The following values of mean nearest-neighbour distance and density were calculated for 8 crystals that contain gallium with r2SCAN, using VASP. The mean atomic mass is not a calculated result but follows from the formula.

```
crystal               mean nearest-neighbour distance (Å)  mean atomic mass (u)  density (g/cm³)
ScAl3Ga2N6 (Cm)                                      1.91                  29.1              4.3
Ga2O3 (Ia-3)                                         1.94                  37.5              6.2
ZnGa3N4 (P-43m)                                      1.95                  41.3              5.9
Sc3Ga2InN6 (C2)                                      2.18                  39.4              5.9
GaCuC (half-Heusler)                                 2.21                  48.4              7.3
GaIn5As5N (P3m1)                                     2.50                  86.0              5.6
SrGa3Pd (Cmcm)                                       2.67                  80.6              6.6
Ga2Pb (CdI2 type)                                    2.83                 115.5              8.1
```

The mean nearest-neighbour distance is mostly larger where the mean atomic mass is higher, though not in every case. The tendency does not hold for ZnGa3N4 and Sc3Ga2InN6. The mean atomic mass of ZnGa3N4 is higher, 41.3 u against 39.4 u, but its mean nearest-neighbour distance, 1.95 Å, is smaller than that of Sc3Ga2InN6, 2.18 Å. The largest mean nearest-neighbour distance in the table belongs to Ga2Pb, at 2.83 Å. The smallest mean nearest-neighbour distance belongs to ScAl3Ga2N6, at 1.91 Å.